What we had here were 7 crystals of space group P4mm, and for each of them we calculated the density, lattice parameter a and basal-plane phonon-limited resistivity at 300 K with r2SCAN, using the unnamed code.

| crystal | density (g/cm³) | a (Å) | basal-plane phonon-limited resistivity at 300 K (μΩ cm) |
|---|---|---|---|
| TiAlCu2 | 6.2 | 2.914 | 22.8 |
| NiRuSi2 | 7.3 | 3.104 | 55.4 |
| TiTaV2Ge2 | 8.8 | 3.573 | 19.5 |
| Al3NiIrRu | 9.3 | 2.981 | 7.5 |
| HfTaV2Ge2 | 10.7 | 3.628 | 20.1 |
| Al3NiPtIr | 11.0 | 2.941 | 12.8 |
| TiTaRe2 | 15.9 | 3.139 | 9.7 |

On the whole, density and basal-plane phonon-limited resistivity at 300 K pulled in opposite directions here. Where the density was higher, the basal-plane phonon-limited resistivity at 300 K was mostly lower. One exception was Al3NiPtIr against Al3NiIrRu. Al3NiPtIr had the higher density (11.0 g/cm³ against 9.3 g/cm³), yet its basal-plane phonon-limited resistivity at 300 K was higher, 12.8 μΩ cm against 7.5 μΩ cm. Looking down the basal-plane phonon-limited resistivity at 300 K column, NiRuSi2 came out on top with 55.4 μΩ cm, while Al3NiIrRu was at the other end with 7.5 μΩ cm.